The table lists the calculated band gap and volume per atom of 11 crystals that contain fluorine, obtained with PBEsol in Quantum ESPRESSO.

```
crystal,structure,band gap (eV),volume per atom (Å³)
Na2IF,R-3m,1.75,22.074
Sr2Ti2Bi2OF2,I4/mmm,0.00,19.798
Cs2MnH3F3,Fmm2,1.51,18.913
Rb2MnF4,I4/mmm,2.17,17.401
AlPbS2F,P4/mmm,0.20,17.200
RbNaBi2F8,P2/m,4.48,16.712
K2NaRhF6,Fm-3m,1.95,14.597
RbCoF3,cubic perovskite,0.00,13.551
FeCuF4,Cmmm,0.00,11.740
CaLiAlF6,P312,7.79,11.608
VF2,fluorite,0.00,10.966
```

The band gap of these crystals shows no clear dependence on their volume per atom.

Whether each of these crystals can be made is not shown by such calculations. Some of them exist only on paper.